Using UPET at the PET-OMAD-S level, we calculated the volume per atom, minimum optical phonon frequency and maximum zone-centre phonon frequency without LO shift of 10 crystals of space group P-6m2. The table summarizes the results.

```
crystal,volume per atom (Å³),min. optical phonon at Γ (cm⁻¹),"max. phonon at Γ, no LO shift (cm⁻¹)"
V3MoN4,8.7,267,674.9
NbMo2CN2,10.2,163,661.6
TaNb5C6,11.3,54,661.5
Zr3MoN4,11.2,101,621.4
Be3In,13.1,85,591.5
BaSrZr2S6,23.9,-99,371.4
BaSrHf2S6,23.7,-99,366.4
NiIr11,13.8,28,258.8
HfNb3,18.8,-88,216.4
AgAu2Sn,21.1,78,165.1
```

BaSrZr2S6 has the largest volume per atom in the table at 23.9 Å³, while V3MoN4 has the smallest at 8.7 Å³. In most cases, the minimum optical phonon frequency is lower where the volume per atom is larger. AgAu2Sn departs from this trend: its volume per atom of 21.1 Å³ exceeds the 13.8 Å³ of NiIr11, yet its minimum optical phonon frequency of 78 cm⁻¹ is higher than the 28 cm⁻¹ of NiIr11. Averaged over the 3 crystals that contain molybdenum, the volume per atom is 10.0 Å³. The remaining crystals average 18.0 Å³. In the table of phonon frequencies, a negative value represents an imaginary frequency. Such a mode shows that the structure is unstable in the given form.